### Results for sheets that contain selenium: layer spacing, energy above the bulk, mean nearest-neighbour distance and minimum direct gap

Here you find 8 sheets that contain selenium, each with its layer spacing, energy above the bulk, mean nearest-neighbour distance and minimum direct gap. These numbers come from PBE+D3 calculations run in SIESTA.

<table>
<tr><th>crystal</th><th>form</th><th>layer spacing (Å)</th><th>energy above the bulk (J/m²)</th><th>mean nearest-neighbour distance (Å)</th><th>minimum direct gap (eV)</th></tr>
<tr><td>BiSbTe2Se</td><td>2 layers</td><td>9.90</td><td>0.500</td><td>3.020</td><td>0.47</td></tr>
<tr><td>Bi2Sb2Te3Se3</td><td>2 layers</td><td>9.87</td><td>0.431</td><td>2.942</td><td>0.45</td></tr>
<tr><td>BiSb3Te3Se3</td><td>2 layers</td><td>9.99</td><td>0.394</td><td>2.918</td><td>0.41</td></tr>
<tr><td>Sb2TeSeS</td><td>2 layers</td><td>9.58</td><td>0.518</td><td>2.900</td><td>0.39</td></tr>
<tr><td>Sb4SeS5</td><td>2 layers</td><td>9.32</td><td>0.346</td><td>2.747</td><td>0.45</td></tr>
<tr><td>Sn4Se3S5</td><td>2 layers</td><td>5.97</td><td>0.385</td><td>2.656</td><td>1.01</td></tr>
<tr><td>Ga2In2Se3S</td><td>2 layers</td><td>8.21</td><td>0.309</td><td>2.557</td><td>1.12</td></tr>
<tr><td>GaSe</td><td>4 layers</td><td>8.03</td><td>0.337</td><td>2.481</td><td>1.03</td></tr>
</table>

The minimum direct gap and the energy above the bulk tend to move in opposite directions: where the minimum direct gap is larger, the energy above the bulk is usually lower. An exception: BiSbTe2Se has a minimum direct gap of 0.47 eV and BiSb3Te3Se3 one of 0.41 eV, so the minimum direct gap of BiSbTe2Se is larger. Even so, the energy above the bulk of BiSbTe2Se (0.500 J/m²) is higher than that of BiSb3Te3Se3 (0.394 J/m²).